Using PBEsol in SIESTA 5.4.2, we calculated the mean nearest-neighbour distance and density of 10 crystals of space group Imm2 that contain tellurium, and the results are listed below. For mean atomic mass, the formula is all that is needed, so this column is not a calculated property.

```
crystal      mean atomic mass (u)  mean nearest-neighbour distance (Å)  density (g/cm³)
Sc2GeTe2Se2                 82.24                                2.702              5.3
Zn4CdTe4S                   91.64                                2.549              5.4
Cu2GeTe3                    97.09                                2.559              6.0
Zn2CdHg2Te5                128.23                                2.744              6.6
Pb4TeSe3                   149.16                                2.980              6.8
Cd2SnTeSe2                 104.85                                2.881              6.9
Hg2SnTeSe2                 134.24                                2.876              8.8
Mg4CdTe4S                   75.21                                2.678              3.9
SnPb2TeSe2                 136.44                                3.053              7.6
Zn2SnTeSe2                  89.17                                2.752              6.5
```

The table spans mean nearest-neighbour distance values from 2.549 Å for Zn4CdTe4S up to 3.053 Å for SnPb2TeSe2. In most cases, the crystals with a larger mean nearest-neighbour distance also show a higher density. Exceptions exist. Take Sc2GeTe2Se2: its mean nearest-neighbour distance, 2.702 Å, is larger than that of Cu2GeTe3, 2.559 Å. Yet its density, 5.3 g/cm³, is lower than that of Cu2GeTe3, 6.0 g/cm³. With one element replaced by its heavier group neighbour at each step, the mean nearest-neighbour distance follows no single trend: Zn2SnTeSe2 2.752 Å, Cd2SnTeSe2 2.881 Å, Hg2SnTeSe2 2.876 Å.